# Calculated mean nearest-neighbour distance and surface energy for films with (11-20) faces

The table lists the mean nearest-neighbour distance and surface energy of 10 films with (11-20) faces, calculated with PBEsol in VASP 6.6.1.

<table>
<tr><th>crystal</th><th>crystal structure</th><th>film</th><th>mean nearest-neighbour distance (Å)</th><th>surface energy (J/m²)</th></tr>
<tr><td>Ti2Pt2SiGe(11-20)</td><td>R3m</td><td>4.2 Å</td><td>2.4324</td><td>2.1</td></tr>
<tr><td>GaInN2(11-20)</td><td>P3m1</td><td>10.1 Å</td><td>1.9590</td><td>1.4</td></tr>
<tr><td>MgSiO3(11-20)</td><td>R3c</td><td>4.8 Å</td><td>1.7787</td><td>1.3</td></tr>
<tr><td>AgAu(11-20)</td><td>R-3m</td><td>7.2 Å</td><td>2.8010</td><td>1.2</td></tr>
<tr><td>MgSiN2(11-20)</td><td>R3m</td><td>7.7 Å</td><td>1.7712</td><td>1.1</td></tr>
<tr><td>In3SbPN(11-20)</td><td>P3m1</td><td>6.1 Å</td><td>2.3819</td><td>0.4</td></tr>
<tr><td>CdPb(11-20)</td><td>R-3m</td><td>6.8 Å</td><td>2.9949</td><td>0.4</td></tr>
<tr><td>Mg2PCl(11-20)</td><td>P-6m2</td><td>11.2 Å</td><td>2.5343</td><td>0.3</td></tr>
<tr><td>In3TeSeS(11-20)</td><td>P3m1</td><td>6.2 Å</td><td>2.7200</td><td>0.3</td></tr>
<tr><td>GaBSbN(11-20)</td><td>P3m1</td><td>6.9 Å</td><td>1.7777</td><td>0.2</td></tr>
</table>

At 2.9949 Å, CdPb(11-20) showed the largest mean nearest-neighbour distance of the table. MgSiN2(11-20) showed the smallest mean nearest-neighbour distance, at 1.7712 Å. In these results, mean nearest-neighbour distance and surface energy did not appear to be related in any clear way. Although MgSiN2(11-20) and GaBSbN(11-20) were nearly matched in mean nearest-neighbour distance (1.7712 Å against 1.7777 Å), the surface energy came out at 1.1 J/m² for MgSiN2(11-20) and 0.2 J/m² for GaBSbN(11-20).